Crystals that contain phosphorus: minimum direct gaps

This table holds calculated minimum direct gaps of 9 crystals that contain phosphorus. Method: PBE, program: ABINIT. The mean atomic mass is not a calculated result. It follows from the formula.

```
crystal      structure  minimum direct gap (eV)  mean atomic mass (u)
Al2Ga4Sb3P3       Pmm2                    0.253                    66
CdGeP2           I-42d                    0.614                    62
BaLiP            P-6m2                    0.744                    58
Al2InP3             R3                    1.800                    44
Al4GaSbP4           Cm                    0.697                    42
MgGeP2           I-42d                    1.526                    40
GaAlP2              Cm                    1.663                    40
AlP           wurtzite                    2.349                    29
GaPO4           P3_121                    4.529                    27
```

Crystals with a higher mean atomic mass mostly have a smaller minimum direct gap. The trend fails for Al2InP3 against MgGeP2. Mean atomic mass: 44 u and 40 u. Minimum direct gap: 1.800 eV and 1.526 eV. So Al2InP3 has the higher mean atomic mass, yet its minimum direct gap is larger. The minimum direct gap is largest for GaPO4, at 4.529 eV, and smallest for Al2Ga4Sb3P3, at 0.253 eV.